Using VASP at the r2SCAN+rVV10 level, we obtain the volumes per atom for 16 crystals that contain copper. The table below summarizes them. The mean atomic mass does not come from the calculations. It follows directly from the formula.

\begin{tabular}{lrr}
\hline
crystal & volume per atom (Å³) & mean atomic mass (u) \\
\hline
CuSe (P4/nmm) & 18.863 & 71.3 \\
Ta2Cu (P4/mmm) & 17.675 & 141.8 \\
CuSn3O4 (P4mm) & 16.263 & 60.5 \\
CuS2 (R-3m) & 16.151 & 42.6 \\
ScCuGe (P-62m) & 16.066 & 60.4 \\
Cu4SO (P-43m) & 15.741 & 50.4 \\
ZrZnCu2 (Heusler) & 14.499 & 70.9 \\
CuRu2 (CdI2 type) & 13.101 & 88.6 \\
SrCuO2 (P4/mmm) & 13.092 & 45.8 \\
Ni2CuSn (F-43m) & 12.924 & 74.9 \\
Cu2Pt (I4/mmm) & 12.663 & 107.4 \\
ZnCu (Fd-3m) & 12.386 & 64.5 \\
CuAgGe4N6 (Amm2) & 12.373 & 45.5 \\
Cu3P (P6\_3/mmc) & 12.360 & 55.4 \\
TiCu7 (Fm-3m) & 12.128 & 61.6 \\
Cu7W (Fm-3m) & 12.122 & 78.6 \\
\hline
\end{tabular}

Knowing the volume per atom of a crystal in this table tells little about its mean atomic mass. For the volume per atom, CuSe marks the upper end of the table at 18.863 Å³, and Cu7W marks the lower end at 12.122 Å³.